Crystals that contain chromium: volume per atom and maximum atomic spin moment

The table that follows gathers 9 crystals that contain chromium together with their volume per atom and maximum atomic spin moment. The values are not measured but calculated, with SCAN as implemented in VASP.

```json
[
  {"crystal": "BaCrO3 (cubic perovskite)", "volume per atom (Å³)": 12.1, "max. spin moment of an atom (μB)": 2.1},
  {"crystal": "HfTiCrN3 (I4mm)", "volume per atom (Å³)": 10.1, "max. spin moment of an atom (μB)": 2.4},
  {"crystal": "NbCrCN (R3m)", "volume per atom (Å³)": 10.0, "max. spin moment of an atom (μB)": 2.5},
  {"crystal": "Sr2CrWO6 (P4/mmm)", "volume per atom (Å³)": 12.1, "max. spin moment of an atom (μB)": 2.7},
  {"crystal": "LiCrO2 (C2/m)", "volume per atom (Å³)": 8.7, "max. spin moment of an atom (μB)": 2.8},
  {"crystal": "MgCr2O4 (spinel)", "volume per atom (Å³)": 10.4, "max. spin moment of an atom (μB)": 2.9},
  {"crystal": "ZrHfCrN3 (I4mm)", "volume per atom (Å³)": 11.1, "max. spin moment of an atom (μB)": 3.0},
  {"crystal": "HfCrCuSe4 (P2/m)", "volume per atom (Å³)": 20.4, "max. spin moment of an atom (μB)": 3.0},
  {"crystal": "CrO (P4_2/mmc)", "volume per atom (Å³)": 11.5, "max. spin moment of an atom (μB)": 3.4}
]
```

The maximum atomic spin moment gives little indication of the volume per atom here. The two do not appear to be related in any clear way. The maximum atomic spin moment ranges from 2.1 μB for BaCrO3 to 3.4 μB for CrO.